# Electron affinity, ionisation energy and minimum direct gap of single layers: calculated values

Calculations with PBE+D3 in GPAW gave the electron affinity, ionisation energy and minimum direct gap of 9 single layers, which the table reports. The geometries had been relaxed with r2SCAN+D3(BJ) before the present calculations.

| crystal | electron affinity (eV) | ionisation energy (eV) | minimum direct gap (eV) |
|---|---|---|---|
| BiSbTe2Se | 4.166 | 5.0 | 1.13 |
| BiSbTe3 | 4.088 | 5.0 | 1.08 |
| SnS2 | 5.141 | 6.8 | 1.90 |
| CdCl2 | 3.936 | 7.9 | 4.01 |
| PbF4 | 7.659 | 10.5 | 3.01 |
| Sb4Te3Se3 | 4.290 | 4.9 | 0.96 |
| AuBr | 2.850 | 5.1 | 2.21 |
| GaTeCl | 4.172 | 6.6 | 2.54 |
| As2Se3 | 3.251 | 5.2 | 2.06 |

The minimum direct gap and the ionisation energy tend to rise together: where the minimum direct gap is larger, the ionisation energy is mostly higher as well. AuBr and SnS2 depart from this tendency. The minimum direct gap of AuBr is larger (2.21 eV against 1.90 eV), but its ionisation energy is lower (5.1 eV against 6.8 eV).